# Calculated volume per atom, lattice parameter c, density and formation energy for crystals of space group Pmc2_1 that contain nitrogen

For 10 crystals of space group Pmc2_1 that contain nitrogen I computed the volume per atom, lattice parameter c, density and formation energy using PET-OMat-S as implemented in UPET. The values are collected below.

| crystal | volume per atom (Å³) | c (Å) | density (g/cm³) | formation energy (eV/atom) |
|---|---|---|---|---|
| AlGaPN | 15.4 | 5.7541 | 3.8 | -0.5704 |
| ZrHfNb2N4 | 11.4 | 5.3163 | 9.4 | -1.4108 |
| ScGaN2 | 13.1 | 5.2137 | 4.5 | -1.0625 |
| In2AsN | 22.0 | 6.4566 | 6.0 | 0.0186 |
| AlGaAsN | 16.6 | 5.8669 | 4.7 | -0.4508 |
| SiGeSn2N4 | 13.7 | 5.0537 | 6.0 | -0.2187 |
| InAlN2 | 13.1 | 5.4180 | 5.4 | -0.6760 |
| Ga2PN | 15.9 | 5.8060 | 4.8 | -0.3059 |
| HfTiPb2N4 | 17.3 | 5.4493 | 8.4 | -0.6959 |
| AlGaSbN | 18.6 | 6.4875 | 5.2 | -0.2211 |

In this set the volume per atom is smallest for ZrHfNb2N4 (11.4 Å³) and largest for In2AsN (22.0 Å³). There is a tendency for the lattice parameter c to be larger in crystals whose volume per atom is larger, but it does not hold for every pair. SiGeSn2N4 does not fit this: its volume per atom is larger than that of ZrHfNb2N4 (13.7 Å³ against 11.4 Å³), yet its lattice parameter c is smaller (5.0537 Å against 5.3163 Å). In the series AlGaPN 15.4 Å³, AlGaAsN 16.6 Å³, AlGaSbN 18.6 Å³, where only one element changes down its group, the volume per atom increases every time.

Whether all of these crystals can be made is not something these calculations show. Some of them have only been proposed on paper.